Films that contain silicon: calculated electron affinity, ionisation energy and band gap

Using GPAW 26.7.0 at the PBE0@PBE level, we have calculated the electron affinity, ionisation energy and band gap of 9 films that contain silicon. The results are collected in the table below. The geometries used here were obtained from earlier relaxations with r2SCAN.

| crystal | crystal structure | film | electron affinity (eV) | ionisation energy (eV) | band gap (eV) |
|---|---|---|---|---|---|
| SnSiO4(100) | P-42_1m | 6.8 Å | 4.689 | 9.40 | 4.713 |
| SiO2(110) | I-42d | 8.8 Å | 3.487 | 9.90 | 6.411 |
| Si2Ge3Sn(010) | Imm2 | 18.2 Å, H-capped | 3.026 | 4.78 | 1.755 |
| Si2Sn(100) | I-4m2 | 6.1 Å, H-capped | 2.953 | 5.27 | 2.317 |
| SiGe5(010) | Imm2 | 12.1 Å, H-capped | 2.915 | 4.97 | 2.057 |
| SiGe(100) | Ama2 | 5.9 Å, H-capped | 2.646 | 5.40 | 2.757 |
| Si5Ge(100) | Imm2 | 3.9 Å, H-capped | 2.268 | 5.84 | 3.574 |
| SiC(10-10) | P6_3mc | 5.3 Å, H-capped | 1.197 | 6.09 | 4.896 |
| Al2Si2O7(001) | C2/c | 13.2 Å | 1.131 | 8.32 | 7.187 |

Values of the band gap range from 1.755 eV for Si2Ge3Sn(010) to 7.187 eV for Al2Si2O7(001). In broad terms, the ionisation energy tends to be higher where the band gap is larger.

Comparing SiC(10-10) with SnSiO4(100) illustrates a departure from the trend. With a band gap of 4.896 eV against 4.713 eV, SiC(10-10) might be expected to follow the pattern, yet its ionisation energy of 6.09 eV is lower than the 9.40 eV found for SnSiO4(100). The 3 crystals that contain oxygen have a mean band gap of 6.104 eV, compared with 2.893 eV for the remainder.